# Volume per atom and elastic constant C11 for a set of crystals that contain selenium

The table below lists the volume per atom and elastic constant C11 of 15 crystals that contain selenium, calculated with PBEsol in VASP.

| crystal | volume per atom (Å³) | C11 (GPa) |
|---|---|---|
| Be3HgSeS3 (P3m1) | 17.281 | 125 |
| Zn2BeSeS2 (P3m1) | 18.569 | 129 |
| Zn4Se3S (P3m1) | 21.617 | 109 |
| LiAl3As2Se2 (P-4m2) | 22.887 | 108 |
| BeCd3Se2S2 (P3m1) | 23.625 | 78 |
| CdPbSe2 (R-3m) | 25.252 | 94 |
| NaSbSe2 (R-3m) | 25.306 | 82 |
| CaSe (rock salt) | 25.358 | 119 |
| MgHg2SeS2 (I-4m2) | 25.517 | 85 |
| Y4As2Se3 (P-6m2) | 26.698 | 102 |
| CdSe (zinc blende) | 28.234 | 64 |
| Ca2InAgSe4 (I-42m) | 30.801 | 45 |
| Cd2HgTe2Se (I-4m2) | 32.292 | 69 |
| Pb5Te4Se (R-3m) | 32.360 | 82 |
| K4SrSe2I2 (P4/mmm) | 45.289 | 15 |

Volume per atom and elastic constant C11 run roughly against each other: the crystals with a larger volume per atom mostly have a lower elastic constant C11. Exceptions exist, such as Y4As2Se3 compared with BeCd3Se2S2. The volume per atom of Y4As2Se3 (26.698 Å³) is larger than that of BeCd3Se2S2 (23.625 Å³), but its elastic constant C11 (102 GPa) is higher than 78 GPa. The highest elastic constant C11 in the table is found for Zn2BeSeS2 (129 GPa), and the lowest elastic constant C11 for K4SrSe2I2 (15 GPa).